**Table of mean nearest-neighbour distance and density for crystals of three elements**

The following table gives the mean nearest-neighbour distance and density of 14 crystals of three elements. The values are results of PBE calculations carried out in VASP 6.6.1. The mean atomic mass is not a calculated result. It follows directly from the chemical formula.

| crystal | mean nearest-neighbour distance (Å) | mean atomic mass (u) | density (g/cm³) |
|---|---|---|---|
| HfCo6Ge6 (P6/mmm) | 2.453 | 74.45 | 9.352 |
| Ta6GaGe (Pm-3) | 2.668 | 153.51 | 14.619 |
| Cu6BrCl5 (P31m) | 2.348 | 53.20 | 4.304 |
| Zr10Al3As3 (P-62m) | 2.794 | 76.12 | 6.246 |
| Ru4GeC3 (R3m) | 2.009 | 64.12 | 8.226 |
| FePd3B2 (Fmm2) | 2.294 | 66.12 | 9.633 |
| NaScO2 (I4_1/amd) | 2.136 | 24.99 | 3.560 |
| Mg3Zn3As4 (P-42m) | 2.608 | 56.87 | 4.208 |
| Co6Si2Ge (P-62m) | 2.295 | 53.60 | 7.643 |
| Ti5CN4 (I4/m) | 2.114 | 30.74 | 5.260 |
| Yb2SeS (P4/mmm) | 2.891 | 114.28 | 7.850 |
| CsKCl2 (Cmcm) | 3.193 | 60.73 | 2.682 |
| Zr3SiO8 (Pmm2) | 1.909 | 35.81 | 5.270 |
| BaZrO3 (cubic perovskite) | 2.289 | 55.31 | 6.075 |

The largest mean nearest-neighbour distance belongs to CsKCl2 (3.193 Å) and the smallest to Zr3SiO8 (1.909 Å). The mean nearest-neighbour distance and the mean atomic mass broadly go together: crystals whose mean nearest-neighbour distance is larger mostly have a higher mean atomic mass. Cu6BrCl5 and Ru4GeC3 do not fit the pattern. With 2.348 Å, Cu6BrCl5 has a larger mean nearest-neighbour distance than Ru4GeC3 with 2.009 Å, yet the mean atomic mass of Cu6BrCl5 (53.20 u) is lower than that of Ru4GeC3 (64.12 u).

PBE usually gives volumes slightly larger than measured, and hence densities slightly too low.